Work function, surface energy and density of states near the Fermi level in films with (010) faces

The table lists the work function, surface energy and density of states near the Fermi level of 16 films with (010) faces, calculated with LDA in Quantum ESPRESSO 7.5.

| crystal | crystal structure | film | work function (eV) | surface energy (J/m²) | DOS within 0.2 eV of the Fermi level (states/eV per atom) |
|---|---|---|---|---|---|
| PdS2(010) | Pbca | 11.2 Å | 5.14 | 0.8 | 0.281 |
| NiPdSi2(010) | Pmn2_1 | 16.0 Å | 4.98 | 2.1 | 0.382 |
| NbMo5(010) | Cmmm | 6.7 Å | 4.99 | 3.4 | 0.968 |
| TiMo(010) | Cmmm | 18.4 Å | 4.92 | 2.5 | 1.107 |
| Ta2VCN2(010) | Amm2 | 4.5 Å | 4.38 | 3.9 | 0.815 |
| TiTaW2(010) | Cmm2 | 6.8 Å | 5.00 | 3.0 | 1.229 |
| AuSe(010) | C2/m | 7.5 Å | 5.35 | 1.0 | 0.309 |
| KYAl8(010) | C2/m | 4.3 Å | 3.98 | 1.0 | 0.595 |
| Ti3AlCu2(010) | Pmmn | 16.7 Å | 4.02 | 2.4 | 0.810 |
| NbWB2(010) | Amm2 | 4.8 Å | 4.58 | 4.3 | 0.752 |
| ZrTiSi4(010) | Pmmn | 5.4 Å | 4.60 | 2.0 | 0.499 |
| LiMg2Sn(010) | Cm | 9.7 Å | 3.44 | 0.7 | 0.363 |
| Li2CuO2(010) | Immm | 7.2 Å | 3.46 | 0.8 | 0.210 |
| Hf2Ti7(010) | Amm2 | 20.4 Å | 4.52 | 2.3 | 1.237 |
| CaHfPt2(010) | Amm2 | 10.1 Å | 3.67 | 1.5 | 0.649 |
| HfTiN2(010) | C2/m | 6.1 Å | 3.65 | 3.3 | 0.451 |

In general, the density of states near the Fermi level is higher where the surface energy is higher. NbWB2(010) and Hf2Ti7(010) are one exception. NbWB2(010) has the higher surface energy of the two, 4.3 J/m² compared with 2.3 J/m², while its density of states near the Fermi level, 0.752 states/eV per atom, is lower than that of Hf2Ti7(010), 1.237 states/eV per atom. Of the crystals listed, Hf2Ti7(010) has the highest density of states near the Fermi level (1.237 states/eV per atom) and Li2CuO2(010) the lowest (0.210 states/eV per atom).